Maximum atomic spin moment and volume per atom for a set of crystals of space group C2/m

For 9 crystals of space group C2/m, the maximum atomic spin moment and volume per atom were calculated with PBE+D3(BJ), using the unnamed code, and are collected in the table below.

| crystal | max. spin moment of an atom (μB) | volume per atom (Å³) |
|---|---|---|
| Ni2CuI6 | 1.138 | 27.839 |
| CrBr2 | 3.478 | 26.134 |
| CuCl2 | 0.516 | 21.731 |
| VSn4S10 | 0.906 | 21.542 |
| VSnS4 | 0.710 | 19.548 |
| HfVS4 | 0.929 | 19.016 |
| VPtSe2S2 | 1.102 | 18.785 |
| NiPS3 | 1.216 | 17.753 |
| Co5SbO12 | 0.679 | 10.581 |

Comparing the volume per atom with the maximum atomic spin moment, no clear pattern appears in these data. The volume per atom ranges from 10.581 Å³ for Co5SbO12 to 27.839 Å³ for Ni2CuI6.